### Crystals of three elements: Fermi velocity and density of states near the Fermi level

This table holds calculated Fermi velocity and density of states near the Fermi level for 10 crystals of three elements. The method is revPBE, and the program is SIESTA. Before these calculations, the structures had been relaxed with PBE. Mean atomic mass is given for reference. It is determined by the formula, not computed.

```
crystal            mean Fermi velocity (×10⁵ m/s)  mean atomic mass (u)  DOS within 0.2 eV of the Fermi level (states/eV per atom)
NiRh2Sn (Heusler)                           1.758                 95.81                                                      1.269
VMnP2 (P-3m1)                               2.544                 41.96                                                      0.696
Co2NiIr (R-3m)                              2.751                 92.19                                                      1.365
CoPd2Pt (Cm)                                2.912                116.71                                                      1.109
NbMnP2 (P-3m1)                              3.154                 52.45                                                      0.562
VWSi (I4mm)                                 3.690                 87.62                                                      0.811
FeNiPt (P3m1)                               3.977                103.21                                                      0.875
Al2NiRh (P4/mmm)                            4.447                 53.89                                                      0.442
HfNbN2 (P-6m2)                              4.557                 74.85                                                      0.348
WSiGe (I4mm)                                4.857                 94.85                                                      0.168
```

Crystals with a higher density of states near the Fermi level mostly have a lower Fermi velocity. CoPd2Pt and VMnP2 go against this. CoPd2Pt has the higher density of states near the Fermi level, 1.109 states/eV per atom to 0.696 states/eV per atom, while its Fermi velocity of 2.912 ×10⁵ m/s is higher than the 2.544 ×10⁵ m/s of VMnP2. The Fermi velocity ranges from 1.758 ×10⁵ m/s for NiRh2Sn up to 4.857 ×10⁵ m/s for WSiGe.